The table lists density, formation energy and volume per atom for 7 crystals of three elements, calculated with MACE-MPA-0 in MACE 0.3.16.

```
crystal    structure  density (g/cm³)  formation energy (eV/atom)  volume per atom (Å³)
Pb6SeS5         P2/m             7.39                      -0.547                27.754
Si2P2O        I4/mmm             2.35                      -0.732                18.917
Ag3Pd3Sn2      P-6m2            10.26                      -0.245                17.816
Ta6WGe7         C2/m            11.88                       0.015                17.746
Zr3Sn3N8          R3             5.51                      -0.500                15.963
Al4CO4        Cmc2_1             2.70                      -2.426                12.591
GdB5C           P4mm             5.56                      -0.375                 9.528
```

The highest formation energy in the table belongs to Ta6WGe7, at 0.015 eV/atom. At the other end is Al4CO4, with -2.426 eV/atom. There is a tendency for the density to be higher in crystals whose formation energy is higher. An exception appears with Si2P2O (formation energy -0.732 eV/atom, density 2.35 g/cm³) and Al4CO4 (formation energy -2.426 eV/atom, density 2.70 g/cm³): the crystal with the higher formation energy, Si2P2O, has the lower density.